Values of maximum atomic spin moment and gap between filled and empty levels for niobium vacancies in crystals that contain oxygen

Each of the 8 niobium vacancies in crystals that contain oxygen below is given with its maximum atomic spin moment and gap between filled and empty levels. These were calculated with PBEsol in Quantum ESPRESSO 7.5.

| crystal | crystal structure | defect | max. spin moment of an atom (μB) | gap between filled and empty levels (eV) |
|---|---|---|---|---|
| NbPO5 | P4/nmm | Nb vacancy, cell of 27 atoms | 1.43 | 0.000 |
| YScNb2O8 | P2 | Nb vacancy (4-fold site), cell of 23 atoms | 0.90 | 0.000 |
| Li2NbBiO6 | R-3 | Nb vacancy, cell of 39 atoms | 0.62 | 0.059 |
| Na2TaNbO6 | R-3 | Nb vacancy, cell of 39 atoms | 0.56 | 0.000 |
| Li2NbSbO6 | R3 | Nb vacancy, cell of 39 atoms | 0.57 | 0.199 |
| NbAlO4 | Pnc2 | Nb vacancy, cell of 47 atoms | 0.91 | 0.000 |
| YNbO4 | P2_1 | Nb vacancy, cell of 23 atoms | 0.34 | 0.872 |
| NaLiNb2O6 | R3 | Nb vacancy (site 2 of 2), cell of 39 atoms | 0.26 | 0.770 |

In general, the larger the maximum atomic spin moment, the smaller the gap between filled and empty levels. Not every pair fits. For the Nb vacancy in Li2NbBiO6 the maximum atomic spin moment is 0.62 μB, for the Nb vacancy in Na2TaNbO6 it is 0.56 μB, so the Nb vacancy in Li2NbBiO6 has the larger maximum atomic spin moment. Its gap between filled and empty levels, 0.059 eV, is still larger than that of the Nb vacancy in Na2TaNbO6, 0.000 eV.